### The densities of states near the Fermi level of crystals that contain nitrogen

For 8 crystals that contain nitrogen, the densities of states near the Fermi level were calculated with HSE06 in the unnamed code. The values are collected in the following table. The structures were taken from an earlier relaxation with r2SCAN. The column with the mean atomic mass is derived from the formula and not from any calculation.

```
crystal,structure,DOS within 0.2 eV of the Fermi level (states/eV per atom),mean atomic mass (u)
AlGaAsN,P3m1,0.05,46
TaMoCN,Pmm2,0.06,76
YZrN2,R-3m,0.21,52
Ti2CN,Pmmn,0.23,30
TiTaCN,P-6m2,0.23,64
Ti3NbN4,Pmmm,0.34,37
TiNb4CN4,P3m1,0.38,49
TiTaCN,Pmm2,0.46,64
```

Of all entries, TiTaCN (Pmm2) shows the highest density of states near the Fermi level and AlGaAsN the lowest, with values of 0.46 states/eV per atom and 0.05 states/eV per atom. Knowing the mean atomic mass of a crystal in this table gives no clear indication of its density of states near the Fermi level.